Below are 13 sulfur interstitials in crystals that contain sulfur with their maximum shift of a host atom and gap between filled and empty levels, each calculated with GFN1-xTB using tblite 0.8.0.

```
crystal    crystal structure                                                                    defect  max. shift of a host atom (Å)  gap between filled and empty levels (eV)
WS2                 P6_3/mmc                                          S interstitial, cell of 25 atoms                          0.792                                       1.1
W2Mo2Se7S               P3m1                                          S interstitial, cell of 37 atoms                          1.446                                       0.3
MoSeS                 P6_3mc                                          S interstitial, cell of 25 atoms                          0.694                                       0.7
W4Se7S                  P3m1                                          S interstitial, cell of 37 atoms                          1.500                                       0.6
W2SeS3                  P3m1                                          S interstitial, cell of 25 atoms                          0.743                                       0.9
WMoS4                  P-6m2  S interstitial, −3% biaxial strain in the (0001) plane, cell of 25 atoms                          0.799                                       0.8
WMo3S8                  Imm2                                          S interstitial, cell of 25 atoms                          0.801                                       0.8
WSeS                   P-6m2                                          S interstitial, cell of 37 atoms                          1.551                                       0.8
Mo2SeS3                 P3m1                                          S interstitial, cell of 25 atoms                          0.717                                       0.5
TiS2                   Fd-3m                                          S interstitial, cell of 25 atoms                          1.100                                       0.4
WMoSe2S2               P-6m2                                          S interstitial, cell of 25 atoms                          0.646                                       0.8
W4SeS7                  P3m1                                          S interstitial, cell of 49 atoms                          1.516                                       1.1
W2Se3S                Pmn2_1                                          S interstitial, cell of 25 atoms                          1.526                                       0.6
```

There is no evident relation between maximum shift of a host atom and gap between filled and empty levels in these data. Averaged over the 10 crystals that contain tungsten, the gap between filled and empty levels is 0.8 eV. The remaining crystals average 0.5 eV.